Computed formation energy, mean nearest-neighbour distance and density of states near the Fermi level for a set of crystals of space group C2/m

The table below lists the formation energy, mean nearest-neighbour distance and density of states near the Fermi level of 10 crystals of space group C2/m, calculated with PBEsol in Quantum ESPRESSO.

\begin{tabular}{lrrr}
\hline
crystal & formation energy (eV/atom) & mean nearest-neighbour distance (Å) & DOS within 0.2 eV of the Fermi level (states/eV per atom) \\
\hline
AlCo2CuO4 & -1.09 & 1.88 & 0.318 \\
ZrTi2VC4 & -0.77 & 2.13 & 0.284 \\
Ta4Nb2N3 & -1.09 & 2.14 & 0.365 \\
Hf2TaWC4 & -0.71 & 2.22 & 0.308 \\
Cr3Fe4 & 0.07 & 2.38 & 0.900 \\
MnFe6 & 0.03 & 2.41 & 1.041 \\
CsLaNi4As4 & -0.53 & 2.50 & 0.675 \\
BaNi2GeAs & -0.58 & 2.52 & 0.652 \\
Ni2PdPt & 0.01 & 2.58 & 1.481 \\
In4Au & -0.06 & 2.93 & 0.393 \\
\hline
\end{tabular}

The formation energy and the density of states near the Fermi level broadly move together: crystals with a higher formation energy mostly show a higher density of states near the Fermi level. Hf2TaWC4 and Ta4Nb2N3 go against this tendency. Hf2TaWC4 has the higher formation energy (-0.71 eV/atom against -1.09 eV/atom), yet its density of states near the Fermi level is lower (0.308 states/eV per atom against 0.365 states/eV per atom). Cr3Fe4 and Ni2PdPt provide a further counter-example. The formation energy is higher for Cr3Fe4 than for Ni2PdPt, at 0.07 eV/atom and 0.01 eV/atom respectively, whereas the density of states near the Fermi level of Cr3Fe4 (0.900 states/eV per atom) is lower than that of Ni2PdPt (1.481 states/eV per atom). Calculations of this kind do not show whether all of these crystals can be made, and some of them exist only on paper.